**Point defects in crystals that contain aluminium: computed change in volume per atom and distance to the site's neighbours**

Below are 9 point defects in crystals that contain aluminium with their change in volume per atom and distance to the site's neighbours. The values were calculated with SevenNet-l3i5, using SevenNet.

| crystal | crystal structure | defect | change in volume (%) | mean distance to neighbours (Å) |
|---|---|---|---|---|
| La3Al11 | Immm | 11.1% Hf | -2.2 | 3.3697 |
| Al2Cu3Pt5 | C2/m | 20% Zn | -0.8 | 2.7132 |
| Al6Sb2As3P | Cm | Se-doped, cell of 36 atoms | 0.2 | 2.6029 |
| AlInSbAs | P3m1 | Sn-doped, cell of 36 atoms | 0.3 | 2.7634 |
| Al2Co | CdI2 type | 5.56% Ga | 0.3 | 2.5041 |
| Al3GaIn2N6 | P31m | Ge-doped, cell of 36 atoms | 0.6 | 1.9670 |
| AlBN2 | P3m1 | Be-doped, cell of 36 atoms | 1.6 | 1.6350 |
| K2LiAlH6 | R-3m | Pt-doped, cell of 40 atoms | 4.5 | 1.7048 |
| Al2NiO4 | spinel | Bi-doped, cell of 28 atoms | 5.4 | 2.1809 |

There is a tendency for the distance to the site's neighbours to be smaller in crystals whose change in volume per atom is larger. Compare Bi-doped Al2NiO4 with Be-doped AlBN2: change in volume per atom 5.4 % against 1.6 %, distance to the site's neighbours 2.1809 Å against 1.6350 Å. The change in volume per atom of Bi-doped Al2NiO4 is larger, and still its distance to the site's neighbours is larger. The distance to the site's neighbours ranges from 1.6350 Å for Be-doped AlBN2 to 3.3697 Å for La3Al11 with 11.1% Hf.